This table collects maximum zone-centre phonon frequency without LO shift and minimum optical phonon frequency for 7 crystals that contain tin, each calculated with PET-OMat-S in UPET 0.3.1.

```
crystal	structure	max. phonon at Γ, no LO shift (cm⁻¹)	min. optical phonon at Γ (cm⁻¹)
CeAlSn	I4_1md	329.5	-42.56
Ru6GeSn	R-3m	287.1	71.09
Ge3Sn	C2/m	259.3	58.29
Ni3Ag3Sn2	P-4m2	196.1	44.03
Cu2AgSn	Ama2	185.6	48.42
Sn3Sb4	P6_3/m	163.0	23.02
InAuSn2	P-3m1	126.5	38.57
```

Across these crystals, knowing the maximum zone-centre phonon frequency without LO shift says little about the minimum optical phonon frequency. Ru6GeSn and CeAlSn mark the two ends of the range in minimum optical phonon frequency, with 71.09 cm⁻¹ and -42.56 cm⁻¹.

The table gives the phonon frequencies. Imaginary frequencies are written with a minus sign, and their presence means this form of the structure is not stable.